# Computed values for elemental crystals: volume per atom and density

The table lists the volume per atom and density of 7 elemental crystals. The values were calculated with vdW-DF-cx in Quantum ESPRESSO 7.5.

| crystal | structure | volume per atom (Å³) | density (g/cm³) |
|---|---|---|---|
| Ca | fcc | 40.7 | 1.63 |
| Al | bcc | 17.0 | 2.64 |
| Ge | diamond | 22.7 | 5.32 |
| Nb | bcc | 17.5 | 8.80 |
| Tc | hcp | 14.0 | 11.58 |
| Ru | hcp | 13.4 | 12.53 |
| Pt | hcp | 15.2 | 21.37 |

Pt has the highest density in the table (21.37 g/cm³). The lowest belongs to Ca (1.63 g/cm³). Most crystals with a larger volume per atom show a lower density.

The tendency does not hold for Ge and Al. The volume per atom of Ge is larger: 22.7 Å³ against 17.0 Å³. But its density is higher: 5.32 g/cm³ against 2.64 g/cm³. The higher density of Ge compared with Al comes from heavier atoms. The mean atomic mass is 73 u for Ge and 27 u for Al. This outweighs the larger volume per atom of Ge. The mean density is 15.16 g/cm³ for the 3 crystals that have the hcp structure. It is 4.60 g/cm³ for the rest.